### Table of band gaps for crystals that contain iodine

We calculate the band gaps of 6 crystals that contain iodine with RPBE in PySCF, and the table below gives the results. Before these calculations, PBE relaxes all crystal structures. We take the mean atomic mass from the formula, not from the calculations.

```json
[
  {"crystal": "CsGeI2Br", "structure": "Pmm2", "band gap (eV)": 1.417, "mean atomic mass (u)": 108},
  {"crystal": "CsGeI2Br", "structure": "Fmmm", "band gap (eV)": 1.419, "mean atomic mass (u)": 108},
  {"crystal": "CsGeI2Br", "structure": "Pmmm", "band gap (eV)": 1.733, "mean atomic mass (u)": 108},
  {"crystal": "CsGeI2Br", "structure": "C2", "band gap (eV)": 1.559, "mean atomic mass (u)": 108},
  {"crystal": "Cs2SnI4Br2", "structure": "Imm2", "band gap (eV)": 0.491, "mean atomic mass (u)": 117},
  {"crystal": "PbIBr", "structure": "P4/nmm", "band gap (eV)": 1.581, "mean atomic mass (u)": 138}
]
```

Sorting by band gap leaves the mean atomic mass without a clear pattern. We find nearly the same band gap for CsGeI2Br (C2) and PbIBr, 1.559 eV and 1.581 eV, while their values of mean atomic mass, 108 u and 138 u, differ clearly.

Band gaps from RPBE are usually smaller than measured ones. Whether all of these crystals can be made lies outside what such calculations show, and some are known only on paper.